Crystals of space group Pm that contain germanium: volume per atom, density and formation energy

Calculated volume per atom, density and formation energy for 18 crystals of space group Pm that contain germanium are given in the table. The calculations used PBEsol as implemented in VASP. Unlike the other columns, the mean atomic mass is taken from the formula rather than from any calculation.

| crystal | volume per atom (Å³) | density (g/cm³) | mean atomic mass (u) | formation energy (eV/atom) |
|---|---|---|---|---|
| Ni3RuSi3Ge | 12.558 | 7.17 | 54 | -0.5364 |
| ZnAl2GeN4 | 10.932 | 4.71 | 31 | -0.8798 |
| Co3NiSi2Ge2 | 12.156 | 7.46 | 55 | -0.4709 |
| Si8GeSnC6 | 12.662 | 4.00 | 31 | 0.1706 |
| ZrV3Si2Ge2 | 14.654 | 6.31 | 56 | -0.3947 |
| Ni3RuSi2Ge2 | 12.848 | 7.73 | 60 | -0.4821 |
| Si3Ge2PbC2 | 17.028 | 5.62 | 58 | 0.3937 |
| Si2GeSnPbC3 | 15.837 | 6.43 | 61 | 0.6052 |
| ZrHfSiGeO8 | 10.571 | 6.52 | 42 | -2.8215 |
| La2MnCoSiGe | 19.689 | 6.92 | 82 | -0.5929 |
| SiGe5Sn2 | 25.127 | 5.19 | 79 | 0.0674 |
| NiPd3Si3Ge | 14.219 | 7.81 | 67 | -0.5572 |
| Zr2Si2GeSnN8 | 13.729 | 4.68 | 39 | -0.7942 |
| NbWSi3Ge | 14.266 | 8.41 | 72 | -0.4243 |
| Co2NiPtGe4 | 13.681 | 10.05 | 83 | -0.3735 |
| Co2Ni2SiGe3 | 12.580 | 7.94 | 60 | -0.4097 |
| Ti2W2Si3Ge | 14.835 | 8.68 | 78 | -0.3101 |
| Ge2Sn2SeS3 | 22.283 | 5.20 | 70 | -0.3432 |

Crystals with a higher mean atomic mass tend to have a larger volume per atom as well, although the trend is not strict. One departure from the trend: Co2NiPtGe4 has a higher mean atomic mass than Si3Ge2PbC2 (83 u versus 58 u), while its volume per atom is smaller (13.681 Å³ versus 17.028 Å³). SiGe5Sn2 and Ti2W2Si3Ge are practically equal in mean atomic mass (79 u, 78 u) yet differ clearly in volume per atom (25.127 Å³, 14.835 Å³).